Below you will find 12 manganese-doped crystals, together with their maximum atomic spin moment, change in volume per atom and maximum gap near the Fermi level. These numbers were calculated using the unnamed code and r2SCAN+rVV10.

```json
[
  {"crystal": "CaF2", "crystal structure": "fluorite", "defect": "Mn-doped, cell of 24 atoms", "max. spin moment of an atom (μB)": 4.57, "change in volume (%)": -1.9, "max. gap near the Fermi level (eV)": 4.95},
  {"crystal": "CdTe", "crystal structure": "P3_121", "defect": "Mn-doped, cell of 24 atoms", "max. spin moment of an atom (μB)": 4.53, "change in volume (%)": -0.8, "max. gap near the Fermi level (eV)": 0.60},
  {"crystal": "ZnTe", "crystal structure": "zinc blende", "defect": "Mn-doped, cell of 32 atoms", "max. spin moment of an atom (μB)": 4.46, "change in volume (%)": 0.7, "max. gap near the Fermi level (eV)": 1.75},
  {"crystal": "CdSe", "crystal structure": "wurtzite", "defect": "Mn-doped, cell of 36 atoms", "max. spin moment of an atom (μB)": 4.44, "change in volume (%)": -0.7, "max. gap near the Fermi level (eV)": 1.00},
  {"crystal": "GeSe", "crystal structure": "Pnma", "defect": "Mn-doped, cell of 32 atoms", "max. spin moment of an atom (μB)": 4.42, "change in volume (%)": -0.8, "max. gap near the Fermi level (eV)": 1.04},
  {"crystal": "CrF2", "crystal structure": "P2_1/c", "defect": "Mn-doped, −1.2% biaxial strain in the (100) plane, cell of 36 atoms", "max. spin moment of an atom (μB)": 4.17, "change in volume (%)": -0.6, "max. gap near the Fermi level (eV)": 1.32},
  {"crystal": "ZnO", "crystal structure": "zinc blende", "defect": "Mn-doped, cell of 54 atoms", "max. spin moment of an atom (μB)": 4.14, "change in volume (%)": 0.4, "max. gap near the Fermi level (eV)": 0.57},
  {"crystal": "CrCuS2", "crystal structure": "R3m", "defect": "Mn-doped, cell of 28 atoms", "max. spin moment of an atom (μB)": 3.85, "change in volume (%)": 0.5, "max. gap near the Fermi level (eV)": 0.52},
  {"crystal": "AlFeO3", "crystal structure": "R32", "defect": "Mn-doped, cell of 40 atoms", "max. spin moment of an atom (μB)": 3.78, "change in volume (%)": -0.1, "max. gap near the Fermi level (eV)": 1.02},
  {"crystal": "AlN", "crystal structure": "zinc blende", "defect": "Mn-doped, cell of 54 atoms", "max. spin moment of an atom (μB)": 3.37, "change in volume (%)": 0.5, "max. gap near the Fermi level (eV)": 1.79},
  {"crystal": "SnS2", "crystal structure": "CdI2 type", "defect": "Mn-doped, cell of 27 atoms", "max. spin moment of an atom (μB)": 3.21, "change in volume (%)": -1.8, "max. gap near the Fermi level (eV)": 1.15},
  {"crystal": "HfS2", "crystal structure": "CdI2 type", "defect": "Mn-doped, cell of 27 atoms", "max. spin moment of an atom (μB)": 3.17, "change in volume (%)": -1.5, "max. gap near the Fermi level (eV)": 0.73}
]
```

Of the crystals in the table, Mn-doped CaF2 has the largest maximum atomic spin moment, at 4.57 μB, and Mn-doped HfS2 has the smallest, at 3.17 μB. In this table, the maximum atomic spin moment and the maximum gap near the Fermi level show no clear relation to each other. Compare Mn-doped CaF2 with Mn-doped CdTe. Their maximum atomic spin moment is almost identical, at 4.57 μB and 4.53 μB, yet the maximum gap near the Fermi level is 4.95 eV for Mn-doped CaF2 and 0.60 eV for Mn-doped CdTe. If we pick out the 3 crystals that contain sulfur, their average maximum atomic spin moment is 3.41 μB. For the others, it is 4.21 μB.